**Crystals of space group Ia-3 compared by mean nearest-neighbour distance and density**

The table lists the mean nearest-neighbour distance and density of 12 crystals of space group Ia-3, calculated with PET-OMat-S in UPET. The column of mean atomic mass is derived from the formula of each crystal rather than calculated.

```
crystal	mean nearest-neighbour distance (Å)	density (g/cm³)	mean atomic mass (u)
C	1.4660	3.540	12.01
Al2O3	1.8765	3.743	20.39
Ga2O3	1.9695	5.967	37.49
V2O3	2.0202	4.535	29.98
In2O3	2.1696	6.755	55.53
Si	2.3420	2.532	28.09
Zn3P2	2.3807	4.553	51.62
Ge	2.4845	5.532	72.63
Zn3As2	2.4910	5.431	69.20
Mg3P2	2.5484	2.043	26.97
Cd3P2	2.5841	5.426	79.84
Sn	2.8965	5.990	118.71
```

The mean atomic mass and the density tend to increase together: crystals with a higher mean atomic mass mostly have a higher density. One exception is Cd3P2. Its mean atomic mass is higher than that of Ga2O3 (79.84 u against 37.49 u), but its density, 5.426 g/cm³, is lower than that of Ga2O3, 5.967 g/cm³. Cd3P2 is the less dense of the two even though its atoms are heavier. The reason is that they take up more room: the volume per atom is 24.432 Å³ for Cd3P2 against 10.433 Å³ for Ga2O3. The highest density in the table is that of In2O3, 6.755 g/cm³, and the lowest is that of Mg3P2, 2.043 g/cm³.